# Calculated density and volume per atom for a set of crystals of space group Pm

Gathered in the table are 7 crystals of space group Pm, together with their density and volume per atom as calculated with VASP 6.6.1 using PBEsol. Some of the crystals considered here exist only on paper, and calculations of this kind do not reveal whether all of them can be made.

```
crystal    density (g/cm³)  volume per atom (Å³)
NiRu3Si4              7.59                12.961
Ti3V2WSi2             6.97                14.458
Zn2CdSnO4             6.55                13.504
Ag6AsPTe8             6.19                29.727
AlGa2AsN2             4.94                15.085
Si3Ge5                4.30                21.580
Sc2Br3Cl3             3.04                29.766
```

Taken together, the entries show the density falling as the volume per atom grows in most cases, so that a larger volume per atom mostly goes with a lower density. One departure from the trend concerns Ti3V2WSi2 and Zn2CdSnO4. Although the volume per atom of Ti3V2WSi2 is larger, at 14.458 Å³ compared with 13.504 Å³, its density is higher, 6.97 g/cm³ against 6.55 g/cm³. The larger volume per atom of Ti3V2WSi2 is more than offset by the heavier atoms it contains, with a mean mass of 61 u compared with 53 u for Zn2CdSnO4, and this is why Ti3V2WSi2 is the denser of the two.